## Crystals that contain indium and their band gap and effective electron mass

This table collects calculated band gap and effective electron mass for 7 crystals that contain indium, obtained with mBJ as implemented in VASP. Structural relaxation preceded the calculations and was done with LDA. No calculation is needed for the mean atomic mass, which is determined by the formula.

```
crystal            mean atomic mass (u)  band gap (eV)  electron mass (mₑ)
Zn2AlGa2InO8 (Pm)                  38.6          3.239               0.354
ScInO3 (P3m1)                      41.6          4.072               0.523
Al2GaInO6 (R3)                     33.5          5.282               0.390
AlInO3 (R3c)                       38.0          4.552               0.374
In3BN4 (Cm)                        51.4          0.887               0.169
ScAlInN3 (P3m1)                    38.1          2.651               0.692
Y2Sc4InN7 (Cm)                     40.8          1.431               0.409
```

Among these crystals, the largest effective electron mass belongs to ScAlInN3, at 0.692 mₑ, and the smallest to In3BN4, at 0.169 mₑ. Sorting the entries by mean atomic mass gives no recognizable pattern in the effective electron mass. Zn2AlGa2InO8 and ScAlInN3 have nearly the same mean atomic mass (38.6 u and 38.1 u) but clearly different values of effective electron mass (0.354 mₑ and 0.692 mₑ).